The lattice parameter a, elastic constant C13 and density of 12 crystals of space group P3m1 that contain carbon appear in the table that follows. They come from calculations with PET-MAD-S 1.6, carried out in UPET.

| crystal | a (Å) | C13 (GPa) | density (g/cm³) |
|---|---|---|---|
| Ge2Sn9C | 4.39 | 30.90 | 5.55 |
| NbW3CN3 | 2.91 | 181.40 | 13.85 |
| ZrWC | 3.14 | 132.43 | 11.13 |
| GePb2C | 4.06 | 37.21 | 8.19 |
| WMoC | 3.04 | 205.09 | 12.95 |
| VW2CN2 | 2.85 | 157.28 | 12.93 |
| Si2GeSnC2 | 3.48 | 65.67 | 4.87 |
| Ge2Pb9C | 4.51 | 31.53 | 8.14 |
| ZrSi3Ge2C2 | 3.17 | 74.25 | 4.76 |
| ZrHf2C2N | 3.27 | 129.24 | 10.85 |
| TaW3CN3 | 2.90 | 195.80 | 15.66 |
| Ru2Mo2P3C | 3.18 | 174.47 | 7.89 |

As a general tendency, where the lattice parameter a is larger, the elastic constant C13 is lower. Compare WMoC with VW2CN2. The lattice parameter a of WMoC is larger (3.04 Å against 2.85 Å), while its elastic constant C13 is higher (205.09 GPa against 157.28 GPa).